This table collects 11 point defects in crystals that contain platinum together with their maximum atomic spin moment and density of states near the Fermi level. The values come from calculations with PBE, run in VASP 6.6.1. Before these calculations, the crystal structures had been relaxed with a different method, PBEsol.

| crystal | crystal structure | defect | max. spin moment of an atom (μB) | DOS within 0.4 eV of the Fermi level (states/eV per atom) |
|---|---|---|---|---|
| Ni3Pt2Ru | C2/m | 16.7% Cu | 0.412 | 1.4 |
| Ni3Pt4 | Cm | 16.7% Ag | 0.723 | 1.4 |
| MnNi9Pt2 | Cmmm | Pt vacancy, cell of 23 atoms | 3.298 | 1.3 |
| Co3Ni3Pt2 | Pmmm | 16.7% Pd | 1.848 | 1.2 |
| FeNi6Pt | P4/mmm | Ni vacancy (next to 8 Ni and 4 Pt), cell of 31 atoms | 2.817 | 1.2 |
| Ti2VPt | Heusler | Zn-doped, cell of 32 atoms | 1.302 | 1.0 |
| Fe5Ni4Pt | P4/mmm | 20% Mn | 3.139 | 0.9 |
| Fe2NiPt | P4/mmm | 25% Co | 2.691 | 0.8 |
| Co3PtSi4 | R3 | 12.5% Ni | 0.217 | 0.6 |
| Mn2PtRuP2 | Pmn2_1 | 25% Co | 3.071 | 0.5 |
| CoPtO2 | R-3m | Co-on-Pt antisite, cell of 28 atoms | 0.919 | 0.3 |

Knowing the maximum atomic spin moment of a crystal here does not tell you much about its density of states near the Fermi level. The maximum atomic spin moment runs from 0.217 μB for Co3PtSi4 with 12.5% Ni up to 3.298 μB for the Pt vacancy in MnNi9Pt2.